## Computed formation energy, mean nearest-neighbour distance and band gap of crystals that contain iodine

The table lists 8 crystals that contain iodine together with their formation energy, mean nearest-neighbour distance and band gap. All values were calculated with r2SCAN+D3(BJ) in GPAW.

```
crystal	structure	formation energy (eV/atom)	mean nearest-neighbour distance (Å)	band gap (eV)
BiI	P6_3/mmc	0.37	3.224	0.0
ReWMo2P4I4	Pm	-0.02	2.504	0.0
WMoP2I2	Pmc2_1	-0.03	2.527	0.0
Bi2IBr	C2/m	-0.59	2.997	0.8
Bi2S2ICl	Pmn2_1	-0.75	2.747	2.1
Be2IBr3	Cm	-1.21	2.231	5.4
Be4IBr6Cl	Pm	-1.30	2.171	5.4
Rb2SnI4BrCl	I4mm	-1.41	2.977	0.7
```

Compare the columns for formation energy and band gap. Where the formation energy is higher, the band gap is mostly smaller. The tendency does not hold everywhere. Take Bi2S2ICl and Rb2SnI4BrCl. The formation energy of Bi2S2ICl is -0.75 eV/atom and that of Rb2SnI4BrCl is -1.41 eV/atom, so Bi2S2ICl has the higher formation energy. Even so, the band gap of Bi2S2ICl is larger than that of Rb2SnI4BrCl, 2.1 eV compared with 0.7 eV. Of all the crystals here, BiI has the highest formation energy, with 0.37 eV/atom. The lowest formation energy is found for Rb2SnI4BrCl, with -1.41 eV/atom.